Below are 11 crystals of space group P-62m with their densities, calculated with PBE using the unnamed code. Mean atomic masses were taken from the formulas rather than calculated.

\begin{tabular}{lrr}
\hline
crystal & density (g/cm³) & mean atomic mass (u) \\
\hline
Mg & 1.3 & 24.3 \\
CsB3N3 & 2.2 & 29.6 \\
Si3Se2 & 2.7 & 48.4 \\
Si2Sn & 4.8 & 58.3 \\
Mo4C3 & 8.3 & 60.0 \\
Si2Sn5 & 3.9 & 92.8 \\
LuZrBr6 & 3.7 & 93.2 \\
TaRu5 & 13.1 & 114.4 \\
In & 6.8 & 114.8 \\
Sr3Bi & 3.5 & 118.0 \\
CuAu5 & 16.9 & 174.7 \\
\hline
\end{tabular}

On the whole, the density and the mean atomic mass rise together, though not in every case. Mo4C3 and Sr3Bi run the other way. The density of Mo4C3, at 8.3 g/cm³, is higher than the 3.5 g/cm³ of Sr3Bi, yet the mean atomic mass of Mo4C3 is lower, at 60.0 u against 118.0 u. With a volume per atom of 55.68 Å³ against 11.99 Å³, Sr3Bi is less dense than Mo4C3. That is enough to make up for its heavier atoms. The range of density runs from 1.3 g/cm³ for Mg up to 16.9 g/cm³ for CuAu5.